### Results for crystals that contain germanium: density and mean nearest-neighbour distance

For 8 crystals that contain germanium, the density and mean nearest-neighbour distance were calculated with r2SCAN using GPAW 26.7.0. The results are tabulated below. The mean atomic mass was added from the formula and did not come from the calculations.

| crystal | density (g/cm³) | mean nearest-neighbour distance (Å) | mean atomic mass (u) |
|---|---|---|---|
| SiGePb2O8 (I-4) | 8.115 | 1.798 | 53.59 |
| Pt2Ge (Pnma) | 16.328 | 2.456 | 154.26 |
| GeO2 (fluorite) | 6.506 | 2.055 | 34.88 |
| Ti3GeC2 (P6_3/mmc) | 5.412 | 2.216 | 40.04 |
| VGe2Sb (R3m) | 6.600 | 2.589 | 79.49 |
| Ni4Pt3SiGe3 (P3m1) | 11.285 | 2.402 | 96.91 |
| Hf2SiGeTe8 (Pmmm) | 6.537 | 2.795 | 123.21 |
| Ta3Si2Ge4 (C2) | 10.578 | 2.608 | 98.84 |

Crystals with a larger mean nearest-neighbour distance mostly had a higher mean atomic mass as well. Ta3Si2Ge4 and Pt2Ge were one exception. Although Ta3Si2Ge4 had the larger mean nearest-neighbour distance (2.608 Å, against 2.456 Å for Pt2Ge), its mean atomic mass of 98.84 u was lower than the 154.26 u of Pt2Ge.